Summary of maximum atomic spin moment and work function in films that contain nickel

Below are 7 films that contain nickel with their maximum atomic spin moment and work function, all computed at the PBE level using VASP.

```
crystal,crystal structure,film,max. spin moment of an atom (μB),work function (eV)
KNi2S2(101),I4/mmm,7.3 Å,0.564,4.184
Fe2Ni3(110),I4/mmm,5.3 Å,2.994,4.683
Ni2AgAu2(001),–,"7 Å, Ni at the surface",0.460,4.618
NiPt3(111),Cu3Au type,9.0 Å,0.828,5.492
Fe3Ni2(100),C2/m,5.8 Å,2.701,4.577
MnInNi2(110),Heusler,4.3 Å,3.749,4.310
CoNiPt(11-20),P3m1,5.3 Å,2.019,4.768
```

The largest maximum atomic spin moment in the table belongs to MnInNi2(110) (3.749 μB), the smallest to Ni2AgAu2(001) (0.460 μB). For these crystals, knowing the work function says little about the maximum atomic spin moment. Compare Ni2AgAu2(001) and Fe3Ni2(100). Their work functions are close, 4.618 eV and 4.577 eV, yet their maximum atomic spin moments are 0.460 μB and 2.701 μB.